### Point defects in crystals that contain rhodium: maximum atomic spin moment and density of states near the Fermi level

For 8 point defects in crystals that contain rhodium, I computed the maximum atomic spin moment and density of states near the Fermi level with VASP at the PBE level, and the results are collected in the following table.

```
crystal     crystal structure                               defect  max. spin moment of an atom (μB)  DOS within 0.4 eV of the Fermi level (states/eV per atom)
Co3Rh2Ru                 P3m1                             16.7% Ni                               1.8                                                      1.235
Al2CuRh                P4/mmm                               25% Fe                               0.2                                                      0.362
Co2Rh                   P-6m2                             4.17% Au                               1.9                                                      1.138
Al2CoRh                P4/mmm  Rh-on-Co antisite, cell of 32 atoms                               0.4                                                      0.345
CoRh                  WC type  Rh-on-Co antisite, cell of 36 atoms                               2.0                                                      1.251
Al4CoRhRu2             P4/mmm                               25% Mo                               1.0                                                      0.558
AlRh                CsCl type                               25% Mo                               1.1                                                      0.836
Co2NiRh                  Pmm2                             6.25% Ru                               1.9                                                      1.200
```

A higher density of states near the Fermi level usually goes together with a larger maximum atomic spin moment in this table. The tendency does not hold for Co3Rh2Ru with 16.7% Ni and Co2Rh with 4.17% Au. The density of states near the Fermi level is 1.235 states/eV per atom for Co3Rh2Ru with 16.7% Ni and 1.138 states/eV per atom for Co2Rh with 4.17% Au, so it is higher for Co3Rh2Ru with 16.7% Ni, whereas the maximum atomic spin moment of Co3Rh2Ru with 16.7% Ni (1.8 μB) is smaller than that of Co2Rh with 4.17% Au (1.9 μB). At 1.251 states/eV per atom, the density of states near the Fermi level of the Rh-on-Co antisite in CoRh is the highest in the set. The lowest density of states near the Fermi level belongs to the Rh-on-Co antisite in Al2CoRh, with 0.345 states/eV per atom.